**The minimum direct gap and lattice parameter a of crystals of space group P-4m2 that contain phosphorus**

The table below lists the minimum direct gap and lattice parameter a of 7 crystals of space group P-4m2 that contain phosphorus, which I calculated with rev-vdW-DF2 in CP2K. Unlike the other values, the mean atomic mass follows from the chemical formula and not from the calculations.

```
crystal     mean atomic mass (u)  minimum direct gap (eV)  a (Å)
GaAlP2                     39.66                      1.8  3.891
Al2AsP                     39.96                      1.5  3.964
AlInP2                     50.94                      1.5  4.037
Al2SbP                     51.67                      0.7  4.138
Al2Ga2As3P                 56.14                      1.0  4.023
Ga2AsP                     61.34                      0.7  3.976
GaInP2                     61.62                      0.6  4.039
```

Of the crystals in the table, GaAlP2 has the largest minimum direct gap (1.8 eV) and GaInP2 the smallest (0.6 eV). As a rough rule, the higher the mean atomic mass, the smaller the minimum direct gap, with some exceptions. Compare Al2Ga2As3P and Al2SbP. The mean atomic mass is 56.14 u for Al2Ga2As3P and 51.67 u for Al2SbP, the minimum direct gap 1.0 eV and 0.7 eV. Here the crystal with the higher mean atomic mass has the larger minimum direct gap, contrary to the trend. With 50.94 u and 51.67 u, AlInP2 and Al2SbP are almost equal in mean atomic mass. Their minimum direct gap, however, is 1.5 eV and 0.7 eV.